**Crystals that contain antimony: effective electron mass, effective hole mass and band gap**

We start from a table of 6 crystals that contain antimony. For each one it gives the effective electron mass, effective hole mass and band gap, as calculated with PBEsol in Elk 10.4.9. These calculations start from structures that had already been relaxed with r2SCAN.

| crystal | structure | electron mass (mₑ) | hole mass (mₑ) | band gap (eV) |
|---|---|---|---|---|
| TiIrSb | half-Heusler | 0.638 | 0.57 | 0.811 |
| ZrIrSb | half-Heusler | 0.409 | 0.35 | 1.398 |
| GaBSbAs | R3m | 0.299 | 0.14 | 0.616 |
| HfIrSb | half-Heusler | 0.183 | 0.28 | 0.915 |
| Al2SbAs | R3m | 0.093 | 0.19 | 0.406 |
| InAlSb2 | P3m1 | 0.031 | 0.07 | 0.304 |

As a rule, the band gap and the effective hole mass rise together here, although the rule need not hold for every pair. Check ZrIrSb and TiIrSb for yourself. ZrIrSb has the larger band gap (1.398 eV, against 0.811 eV for TiIrSb), yet its effective hole mass (0.35 mₑ) is smaller than that of TiIrSb (0.57 mₑ). Looking down the band gap column, the largest value belongs to ZrIrSb (1.398 eV) and the smallest to InAlSb2 (0.304 eV).